### Computed work function and density of states near the Fermi level of selected sheets that contain sulfur

Calculations were carried out with SIESTA 5.4.2 at the optB88-vdW level for 6 sheets that contain sulfur. The work function and density of states near the Fermi level obtained are listed below. The calculations were based on structures relaxed in advance with PBE+D3(BJ).

| crystal | form | work function (eV) | DOS within 0.2 eV of the Fermi level (states/eV per atom) |
|---|---|---|---|
| ReSeS | 2 layers | 4.451 | 0.664 |
| TaNbS4 | single layer | 5.491 | 0.515 |
| Nb2CS2 | single layer | 5.736 | 0.294 |
| VWS4 | 2 layers | 5.993 | 0.517 |
| TiSnSe2S2 | single layer | 6.060 | 0.223 |
| TaS2 | 3 layers | 6.211 | 0.764 |

The largest work function in the table is found for TaS2 (6.211 eV), and the smallest for ReSeS (4.451 eV). The work function and the density of states near the Fermi level appear to be unrelated within this set. A pair with closely matching work functions is formed by VWS4 (5.993 eV) and TiSnSe2S2 (6.060 eV). Their densities of states near the Fermi level are nevertheless clearly apart, at 0.517 states/eV per atom and 0.223 states/eV per atom.